Computed work function and density of states near the Fermi level for a set of films with (11-20) faces

We calculate the work function and density of states near the Fermi level of 18 films with (11-20) faces with PBE, using VASP 6.6.1, and collect the results in the table below.

| crystal | crystal structure | film | work function (eV) | DOS within 0.2 eV of the Fermi level (states/eV per atom) |
|---|---|---|---|---|
| Ni2Ru2SiGe(11-20) | P3m1 | 6.2 Å | 4.82 | 0.979 |
| CoAuAs2(11-20) | P-3m1 | 5.8 Å | 4.91 | 0.851 |
| TaNbMo3(11-20) | R3m | 9.1 Å | 4.45 | 0.772 |
| BaNa9(11-20) | P-6m2 | 7.8 Å | 2.62 | 0.663 |
| TiSiN2(11-20) | R-3m | 5.6 Å | 4.09 | 0.636 |
| VN(11-20) | P6_3/mmc | 5.5 Å | 3.77 | 0.621 |
| Al5W2(11-20) | – | 10 Å, W at the surface | 4.60 | 0.604 |
| TiNbAlC(11-20) | P-6m2 | 7.7 Å | 3.44 | 0.594 |
| NbMoN2(11-20) | P6_3/mmc | 4.3 Å | 3.76 | 0.591 |
| Nb4CS2N(11-20) | P-3m1 | 8.3 Å | 3.95 | 0.569 |
| Ti2PN(11-20) | R-3m | 7.9 Å | 4.03 | 0.559 |
| AuSbTe2(11-20) | R3m | 6.2 Å | 4.67 | 0.500 |
| CuSi2P3(11-20) | P3m1 | 5.6 Å | 5.13 | 0.460 |
| AlWCN(11-20) | P3m1 | 4.7 Å | 4.01 | 0.433 |
| LiCuSn2(11-20) | P-3m1 | 8.5 Å | 4.05 | 0.395 |
| AlCu(11-20) | R-3m | 7.0 Å | 4.43 | 0.330 |
| AlInSbAs(11-20) | R3m | 7.9 Å | 3.85 | 0.268 |
| Si4Ge2SnC3(11-20) | R3m | 7.0 Å | 4.54 | 0.205 |

Of all entries, CuSi2P3(11-20) shows the largest work function (5.13 eV) and BaNa9(11-20) the smallest (2.62 eV). Knowing the work function of a crystal here tells you little about its density of states near the Fermi level.